**Germanium-doped crystals, substitution energy and change in volume per atom**

This entry collects 11 germanium-doped crystals. For each one I list the substitution energy and change in volume per atom, calculated in VASP at the LDA level.

```
crystal    crystal structure                                                               defect  substitution energy (eV)  change in volume (%)
ScGaIn4N6               P3m1                                           Ge-doped, cell of 36 atoms                      −0.4                 −1.58
GaInSbAs                 R3m                                           Ge-doped, cell of 28 atoms                       0.9                 −0.79
GaInO3                   R3c                                           Ge-doped, cell of 40 atoms                       1.1                 −0.26
BeSnAs2                  R3m                                           Ge-doped, cell of 28 atoms                       1.4                 −0.02
Hf2Ru2AsP                P-6                                           Ge-doped, cell of 36 atoms                       0.2                  0.09
TaNbP2                  Imm2  Ge-doped, +0.5% biaxial strain in the (010) plane, cell of 36 atoms                       1.8                  0.50
B2PN                     R3m                                           Ge-doped, cell of 28 atoms                       2.5                  0.64
Mg2NbAlO6                 R3                                           Ge-doped, cell of 40 atoms                       5.0                  0.81
AlN                 wurtzite                                           Ge-doped, cell of 36 atoms                       5.0                  1.56
NbCrAlC               P6_3mc                                           Ge-doped, cell of 32 atoms                       3.1                  3.86
GaAlN2                 P-4m2                                           Ge-doped, cell of 32 atoms                       7.2                  5.32
```

Where the change in volume per atom is larger, the substitution energy is usually higher too. The rule is not strict. Compare Ge-doped Hf2Ru2AsP and Ge-doped GaInO3. The change in volume per atom of Ge-doped Hf2Ru2AsP is larger (0.09 % against −0.26 %), and still its substitution energy is lower (0.2 eV against 1.1 eV). For the record: neutral defects only, and energies relative to the pure elements for any atoms exchanged.